Here you'll find 13 crystals that contain aluminium. For each, the mean nearest-neighbour distance, shear modulus and transverse speed of sound were calculated with PET-OMat-S in UPET.

| crystal | structure | mean nearest-neighbour distance (Å) | shear modulus (GPa) | transverse speed of sound (km/s) |
|---|---|---|---|---|
| AlIn3Au2 | Cmmm | 2.743 | 19.2 | 1.4 |
| AlIn6Sb2As5 | Cm | 2.655 | 24.3 | 2.2 |
| Zr3Hf3AlSn | R-3 | 2.839 | 44.5 | 2.2 |
| LiAlAg2 | Heusler | 2.744 | 34.5 | 2.3 |
| TiAl2 | fluorite | 2.687 | 15.2 | 2.3 |
| TaAlCoRu | P4mm | 2.615 | 83.0 | 2.8 |
| Al5Ga2InAs6P2 | Pm | 2.449 | 39.0 | 3.1 |
| Al2CuRu | P4/mmm | 2.585 | 86.3 | 3.6 |
| Ti4Al7Pt | Pmmm | 2.769 | 66.1 | 3.6 |
| AlMoN2 | P3m1 | 1.916 | 72.6 | 3.6 |
| TiTaAl9Mo | Fmm2 | 2.690 | 90.0 | 4.2 |
| Al6AsP5 | Cm | 2.390 | 45.8 | 4.2 |
| Al3P2N | Imm2 | 2.079 | 56.8 | 4.7 |

On the whole, a higher transverse speed of sound goes along with a higher shear modulus in this table. Not every pair fits. The transverse speed of sound of Al6AsP5 is higher than that of TaAlCoRu (4.2 km/s against 2.8 km/s), and still the shear modulus of Al6AsP5 is lower (45.8 GPa against 83.0 GPa). TiTaAl9Mo comes out on top for shear modulus with 90.0 GPa, while TiAl2 sits at the bottom with 15.2 GPa.